The following values of electron affinity and surface energy were obtained by calculation for 14 films that contain antimony. All calculations used PBE as implemented in VASP.

\begin{tabular}{lrrrr}
\hline
crystal & crystal structure & film & electron affinity (eV) & surface energy (J/m²) \\
\hline
ScSb3Te2Se(11-20) & R3m & 8.3 Å & 4.187 & -0.136 \\
CsSbF6(11-20) & R-3 & 4.1 Å & 3.976 & 0.074 \\
Cs5Sr2BiSb2(100) & I4mm & 12.0 Å & 2.017 & 0.211 \\
GaInSbP(11-20) & R3m & 8.6 Å & 3.949 & 0.233 \\
GaInSb2(11-20) & R3m & 4.5 Å & 3.829 & 0.303 \\
Ga2SbAs(11-20) & R3m & 4.2 Å & 3.832 & 0.359 \\
AlInBiSb(11-20) & R3m & 6.9 Å & 4.438 & 0.381 \\
Ga3SbAsP(11-20) & P3m1 & 8.2 Å & 3.910 & 0.453 \\
Ga3Sb2P(100) & I-4m2 & 8.5 Å & 4.205 & 0.462 \\
Al3GaSb2P2(11-20) & R3m & 10.4 Å & 4.331 & 0.479 \\
Al2Ga3Sb5(11-20) & R3m & 6.6 Å & 4.612 & 0.507 \\
Al2InSb3(010) & Imm2 & 6.7 Å & 4.717 & 0.545 \\
Li2TaSbO6(11-20) & R-3 & 5.2 Å & 4.148 & 0.913 \\
B3SbP2(11-20) & P3m1 & 6.8 Å & 4.795 & 1.178 \\
\hline
\end{tabular}

As a tendency, the crystals whose electron affinity is larger also show a higher surface energy. Compared with Ga2SbAs(11-20), ScSb3Te2Se(11-20) has a larger electron affinity, 4.187 eV against 3.832 eV. Its surface energy, however, is lower: -0.136 J/m² against 0.359 J/m². Al2InSb3(010) and B3SbP2(11-20) have nearly the same electron affinity (4.717 eV and 4.795 eV) but clearly different values of surface energy (0.545 J/m² and 1.178 J/m²).